### The density and elastic constant C11 of crystals with the rock-salt structure

Listed below are the density and elastic constant C11 of 16 crystals with the rock-salt structure, each of them calculated at the PBEsol level with VASP.

| crystal | density (g/cm³) | C11 (GPa) |
|---|---|---|
| LaAs | 6.225 | 170.10 |
| InSe | 6.564 | 84.59 |
| MgSe | 4.244 | 127.85 |
| ScC | 3.792 | 330.95 |
| PtS | 12.262 | 318.47 |
| TiP | 4.366 | 361.43 |
| HgO | 12.630 | 139.32 |
| PtSe | 12.868 | 298.52 |
| SnP | 5.923 | 185.41 |
| NbP | 6.505 | 448.39 |
| ZnSe | 6.526 | 140.43 |
| SnC | 8.133 | 266.63 |
| GeSn | 6.851 | 146.86 |
| CoO | 6.921 | 209.86 |
| PbO | 10.844 | 181.64 |
| LaS | 5.808 | 221.81 |

No clear relation between the density and the elastic constant C11 emerges from these results. A close match in density does not guarantee a similar elastic constant C11: NbP and ZnSe, with 6.505 g/cm³ and 6.526 g/cm³, have an elastic constant C11 of 448.39 GPa and 140.43 GPa respectively.